For each of 18 point defects in crystals that contain cobalt, we calculated the maximum atomic spin moment and change in volume per atom with PBEsol, using the unnamed code.

```
crystal   crystal structure                      defect  max. spin moment of an atom (μB)  change in volume (%)
CoCu3                  Cmcm                    16.7% Au                               1.7                   7.2
Co3Ir                  Cmmm                    16.7% Zn                               1.6                   2.5
MnFe2Co                P4mm                      25% Ti                               2.6                   1.9
CoO                    R-3m  Ga-doped, cell of 28 atoms                               2.3                   1.7
GaCo              CsCl type  Ir-doped, cell of 32 atoms                               0.2                   1.5
LaCoO3                 R-3c  Ni-doped, cell of 40 atoms                               1.1                   0.9
GdCo5                P6/mmm  La-doped, cell of 36 atoms                               6.8                   0.9
CoCuAg                 P3m1  Ru-doped, cell of 27 atoms                               1.7                   0.9
Fe2CoNi2             I4/mmm  Al-doped, cell of 25 atoms                               2.4                   0.8
FeCoB2                I-4m2                      25% Cu                               1.1                   0.8
CoSi              CsCl type                    3.12% Zn                               0.5                   0.6
Co3PtSi4                 R3                    12.5% Ni                               0.2                   0.2
LiCo2              P6_3/mmc                    12.5% Ni                               1.7                   0.0
FeCo3                P4/mmm  Ni-doped, cell of 32 atoms                               2.4                  -0.1
Ga4FeCo3             P4/mmm                    12.5% Al                               0.2                  -0.2
CoPdO2                 R-3m                    14.3% Fe                               2.9                  -0.6
Co4Pd3                 C2/m                    6.67% Cu                               1.8                  -0.8
Mn2Co2N                Cmmm   H-doped, cell of 25 atoms                               2.2                  -1.1
```

We see no consistent pattern linking maximum atomic spin moment to change in volume per atom among these crystals.